For 12 crystals that contain sulfur, the density and band gap come from calculations with CAM-B3LYP in VASP. The table collects them.

| crystal | density (g/cm³) | band gap (eV) |
|---|---|---|
| PbS (zinc blende) | 5.42 | 3.71 |
| ZnCu2SnSe2S2 (Fmm2) | 5.04 | 3.53 |
| LiInS2 (R-3m) | 4.12 | 5.47 |
| HgS (zinc blende) | 7.36 | 2.69 |
| HgPbS2 (P-4m2) | 6.31 | 3.71 |
| Zn2AlAgS4 (I-42m) | 3.94 | 5.81 |
| ZnAlCdAgS4 (I-4) | 4.14 | 5.48 |
| TiZnCu2Se2S2 (Fmm2) | 4.57 | 4.08 |
| Al2GaAg3S6 (P31m) | 4.69 | 5.16 |
| AlAgS2 (P3m1) | 4.43 | 5.66 |
| AlCd2AgS4 (I-42m) | 4.29 | 5.21 |
| Hg3PbS4 (P-43m) | 6.82 | 3.52 |

The highest density belongs to HgS, at 7.36 g/cm³. The lowest belongs to Zn2AlAgS4, at 3.94 g/cm³. In general, a higher density goes with a smaller band gap. AlAgS2 and LiInS2 break the tendency. With 4.43 g/cm³, AlAgS2 has a higher density than LiInS2, which has 4.12 g/cm³. Yet the band gap of AlAgS2, 5.66 eV, is larger than that of LiInS2, 5.47 eV. Of the crystals in the table, 3 contain mercury. They average 6.83 g/cm³ in density. The remaining crystals average 4.52 g/cm³.